# Crystals of four elements: effective electron mass, effective hole mass and volume per atom

We calculated the effective electron mass, effective hole mass and volume per atom of 13 crystals of four elements. The method was r2SCAN+rVV10, and the program was the unnamed code.

| crystal | structure | electron mass (mₑ) | hole mass (mₑ) | volume per atom (Å³) |
|---|---|---|---|---|
| Ga3SbAsP | Imm2 | 0.07 | 0.127 | 23.51 |
| Zn2AlAgTe4 | I-42m | 0.13 | 0.291 | 29.16 |
| Cs2GePbI6 | Fm-3m | 0.13 | 0.088 | 44.70 |
| AlGa4In3P8 | Pm | 0.17 | 0.233 | 22.04 |
| GeBiSb3Te7 | P3m1 | 0.20 | 0.087 | 32.11 |
| YAlBN3 | P3m1 | 0.26 | 0.920 | 11.18 |
| SiGeSn2O8 | Immm | 0.27 | 1.472 | 10.20 |
| PbSbS2Br | C2/m | 0.35 | 0.819 | 28.19 |
| ZnGeSn2O4 | Pm | 0.55 | 0.547 | 16.13 |
| TaNbH2O6 | R-3 | 0.56 | 0.769 | 8.87 |
| Ba2TaAsO6 | Fm-3m | 0.70 | 0.322 | 14.13 |
| CaWPb2O6 | I4/m | 0.84 | 0.746 | 13.90 |
| HfTi2GeS8 | Pmm2 | 0.99 | 0.414 | 21.32 |

Effective hole mass and volume per atom tend to move in opposite directions. Where the effective hole mass is larger, the volume per atom is usually smaller. Compare PbSbS2Br with Ba2TaAsO6. The effective hole mass is 0.819 mₑ for PbSbS2Br and 0.322 mₑ for Ba2TaAsO6. The volume per atom, however, is 28.19 Å³ for PbSbS2Br and 14.13 Å³ for Ba2TaAsO6, so that of PbSbS2Br is larger. The mean effective hole mass is 0.771 mₑ for the 5 crystals that contain oxygen. It is 0.372 mₑ for all other crystals listed. The effective hole mass of SiGeSn2O8 is the largest in this set, at 1.472 mₑ. At the other end, GeBiSb3Te7 has an effective hole mass of 0.087 mₑ.